Table of band gaps across crystals of space group I-42m

This memo covers 8 crystals of space group I-42m. Their band gaps come from RPBE calculations run in GPAW 26.7.0 and are given in the table that follows. Structural relaxation was done separately, with PBE, ahead of the calculations reported here. Unlike the other columns, the mean atomic mass needs no calculation, since the formula alone determines it.

| crystal | band gap (eV) | mean atomic mass (u) |
|---|---|---|
| Zr3GeO8 | 4.089 | 40 |
| CaTi2PbO6 | 1.934 | 44 |
| Zr3HfO8 | 4.023 | 48 |
| MnCu2SnS4 | 0.000 | 54 |
| LaGa2BiO6 | 2.482 | 58 |
| Hf3NbO8 | 0.000 | 63 |
| Ga4As3P | 0.660 | 67 |
| MnCu2SnSe4 | 0.000 | 77 |

Sorting by band gap and by mean atomic mass gives broadly opposite orders, since crystals with a larger band gap tend to have a lower mean atomic mass. When Ga4As3P and MnCu2SnS4 are compared, the tendency is reversed: Ga4As3P has the larger band gap, 0.660 eV against 0.000 eV, yet its mean atomic mass is higher, 67 u against 54 u. Splitting the table by whether the crystals contain oxygen gives a mean band gap of 2.506 eV for those 5 crystals and 0.220 eV for the rest.